Calculated formation energy, density and mean nearest-neighbour distance of crystals of space group I-4

Here are 10 crystals of space group I-4, each with its formation energy, density and mean nearest-neighbour distance as calculated using MACE-MPA-0 in MACE.

| crystal | formation energy (eV/atom) | density (g/cm³) | mean nearest-neighbour distance (Å) |
|---|---|---|---|
| Li2CdSiS4 | -0.9753 | 2.766 | 2.28 |
| Ga2HgS4 | -0.5533 | 4.648 | 2.35 |
| CdAgAuSiS4 | -0.3809 | 5.254 | 2.31 |
| Ag2ReTcO8 | -1.3248 | 5.685 | 1.88 |
| ZrHfSiGeSe8 | -0.6483 | 6.035 | 2.47 |
| Lu4GeSnTe2 | -0.4922 | 6.305 | 2.82 |
| SrCaHfSnO6 | -2.9551 | 6.449 | 2.17 |
| BaSrZrHfO6 | -3.4547 | 6.689 | 2.23 |
| YScTa2O8 | -3.3350 | 7.162 | 1.96 |
| La8SnPb5 | -0.6613 | 7.806 | 3.29 |

Of all the crystals here, CdAgAuSiS4 has the highest formation energy, at -0.3809 eV/atom, and BaSrZrHfO6 the lowest formation energy, at -3.4547 eV/atom. The formation energy and the mean nearest-neighbour distance move together for most of these crystals, a higher formation energy generally coming with a larger mean nearest-neighbour distance. The trend is not without exceptions. The formation energy of CdAgAuSiS4 is higher than that of La8SnPb5, -0.3809 eV/atom compared with -0.6613 eV/atom, but the mean nearest-neighbour distance of CdAgAuSiS4 is smaller: 2.31 Å against 3.29 Å. Another pair that goes against the trend is Ag2ReTcO8 and BaSrZrHfO6. Although Ag2ReTcO8 has a higher formation energy (-1.3248 eV/atom, against -3.4547 eV/atom for BaSrZrHfO6), its mean nearest-neighbour distance is smaller: 1.88 Å as opposed to 2.23 Å. Averaged over the 4 crystals that contain oxygen, the formation energy is -2.7674 eV/atom. For the others, it is -0.6186 eV/atom.